### Table of band gap and volume per atom for crystals that contain yttrium

For 8 crystals that contain yttrium, the table gives the band gap and volume per atom as calculated with r2SCAN. The calculations were run in VASP 6.6.1. No calculation is involved in the mean atomic mass, which is obtained from the formula.

\begin{tabular}{lrrrr}
\hline
crystal & structure & band gap (eV) & mean atomic mass (u) & volume per atom (Å³) \\
\hline
LuYCl6 & Fm-3m & 4.6 & 59.6 & 35.4 \\
La2YAlO6 & P-6m2 & 4.0 & 49.0 & 15.2 \\
Y3Al2In3N8 & Cm & 1.9 & 48.6 & 12.5 \\
Y2Mg3As4 & P-43m & 1.6 & 61.2 & 28.9 \\
Y2ScInN4 & Cccm & 1.2 & 49.2 & 13.4 \\
Y6AlGaC2 & R-3m & 0.0 & 65.4 & 23.1 \\
YPtGe & half-Heusler & 0.0 & 118.9 & 22.0 \\
LaYB4C4 & P4/m & 0.0 & 31.9 & 11.0 \\
\hline
\end{tabular}

Across most of the table, the crystals with a higher mean atomic mass are also the ones with a larger volume per atom. This does not hold for YPtGe and LuYCl6. Although YPtGe has the higher mean atomic mass of the two (118.9 u against 59.6 u), its volume per atom is smaller, at 22.0 Å³ against 35.4 Å³. At 35.4 Å³, the volume per atom of LuYCl6 is the largest in this set, while LaYB4C4 has the smallest volume per atom, 11.0 Å³.